**Table of outward shift of the neighbours, defect formation energy and maximum shift of a host atom for point defects in crystals that contain gallium**

Calculations with PET-OMAD-S in UPET give the outward shift of the neighbours, defect formation energy and maximum shift of a host atom for each of the 12 point defects in crystals that contain gallium in the table.

| crystal | crystal structure | defect | mean outward shift of neighbours (Å) | defect formation energy (eV) | max. shift of a host atom (Å) |
|---|---|---|---|---|---|
| LaGa3Cu | I4mm | Ga-on-Cu antisite, cell of 25 atoms | 0.11 | 0.12 | 0.12 |
| GaAlP2 | P3m1 | Ga vacancy (site 2 of 3), cell of 35 atoms | -0.13 | 4.48 | 0.21 |
| Ga3InAsP3 | P3m1 | P-on-As antisite, cell of 32 atoms | -0.06 | -0.15 | 0.08 |
| AlGaRu2 | P4/mmm | Al vacancy, cell of 31 atoms | -0.01 | 4.40 | 0.03 |
| Al2Ga2InSb5 | R3m | Ga-on-Al antisite (site 2 of 2), cell of 30 atoms | -0.01 | 0.00 | 0.01 |
| Nb6AlGa | Pm-3 | Al-on-Ga antisite, cell of 32 atoms | 0.00 | 0.12 | 0.00 |
| AlGaAsN | R3m | Al-on-Ga antisite, cell of 28 atoms | -0.02 | -0.62 | 0.04 |
| Ga2SbP | P-4m2 | P-on-Sb antisite, +1% biaxial strain in the (001) plane, cell of 32 atoms | -0.20 | -0.52 | 0.20 |
| Nb4GaSe8 | F-43m | Nb vacancy, cell of 25 atoms | -0.03 | 2.82 | 0.14 |
| GaInAs2 | R3m | As vacancy (next to 1 Ga and 3 In), cell of 27 atoms | -0.25 | 1.68 | 0.50 |
| Al2Ga2AsP3 | Pm | Al-on-Ga antisite (site 4 of 4), cell of 32 atoms | 0.00 | -0.26 | 0.01 |
| Al2GaInN4 | Pm | Ga-on-Al antisite (site 1 of 2), cell of 32 atoms | 0.05 | 1.80 | 0.05 |

There is a general trend in the table. When the maximum shift of a host atom is larger, the outward shift of the neighbours is in most cases smaller. Compare the Ga-on-Cu antisite in LaGa3Cu with the Ga-on-Al antisite in Al2Ga2InSb5: the maximum shift of a host atom is larger for the Ga-on-Cu antisite in LaGa3Cu (0.12 Å) than for the Ga-on-Al antisite in Al2Ga2InSb5 (0.01 Å), while the outward shift of the neighbours of the Ga-on-Cu antisite in LaGa3Cu (0.11 Å) is larger than that of the Ga-on-Al antisite in Al2Ga2InSb5 (-0.01 Å). This is an exception to the tendency. The largest outward shift of the neighbours belongs to the Ga-on-Cu antisite in LaGa3Cu, at 0.11 Å. The smallest outward shift of the neighbours belongs to the As vacancy in GaInAs2, at -0.25 Å. Defect energies here are for neutral defects, with atoms exchanged with the pure elements.